For 9 crystals that contain tungsten, the volumes per atom were calculated with revPBE+D4, using VASP 6.6.1, and the results are collected in the following table. Of the quantities listed, only the mean atomic mass is independent of the calculations, since it is fixed by the formula.

```json
[
  {"crystal": "AuW", "structure": "zinc blende", "mean atomic mass (u)": 190, "volume per atom (Å³)": 23.9},
  {"crystal": "WS2", "structure": "P6_3/mmc", "mean atomic mass (u)": 83, "volume per atom (Å³)": 16.9},
  {"crystal": "WGe", "structure": "rock salt", "mean atomic mass (u)": 128, "volume per atom (Å³)": 16.7},
  {"crystal": "WO3", "structure": "P4/nmm", "mean atomic mass (u)": 58, "volume per atom (Å³)": 14.1},
  {"crystal": "WSi2", "structure": "I4/mmm", "mean atomic mass (u)": 80, "volume per atom (Å³)": 13.2},
  {"crystal": "WS", "structure": "CsCl type", "mean atomic mass (u)": 108, "volume per atom (Å³)": 13.1},
  {"crystal": "WC", "structure": "Cmmm", "mean atomic mass (u)": 98, "volume per atom (Å³)": 11.3},
  {"crystal": "WC", "structure": "WC type", "mean atomic mass (u)": 98, "volume per atom (Å³)": 10.3},
  {"crystal": "WC", "structure": "rock salt", "mean atomic mass (u)": 98, "volume per atom (Å³)": 10.2}
]
```

- No clear relation between the mean atomic mass and the volume per atom is evident in this table.
- The 3 crystals that contain carbon have a mean volume per atom of 10.6 Å³, compared with 16.3 Å³ for the remainder.
- At the extremes of the table are AuW, whose volume per atom of 23.9 Å³ is the largest volume per atom listed, and WC (rock salt), whose volume per atom of 10.2 Å³ is the smallest volume per atom.